Calculated electron affinity and minimum direct gap for single layers

The table below lists the electron affinity and minimum direct gap of 11 single layers, all calculated with vdW-DF-C09 in SIESTA 5.4.2.

| crystal | electron affinity (eV) | minimum direct gap (eV) |
|---|---|---|
| ZnCl2 | 3.0 | 4.96 |
| MgI2 | 2.2 | 3.93 |
| ZnBr2 | 3.4 | 3.86 |
| SnO | 2.3 | 3.20 |
| ZnMoO4 | 4.8 | 3.05 |
| CdI2 | 3.1 | 2.85 |
| GaS | 3.5 | 2.79 |
| ZrNCl | 4.9 | 2.09 |
| MoSe2 | 3.9 | 1.55 |
| GeSe | 3.5 | 1.17 |
| BiSbTe3 | 4.3 | 1.09 |

Crystals with a larger minimum direct gap mostly had a smaller electron affinity. Against this tendency, ZnMoO4 had a larger minimum direct gap than GeSe (3.05 eV against 1.17 eV) but an electron affinity that was larger (4.8 eV against 3.5 eV).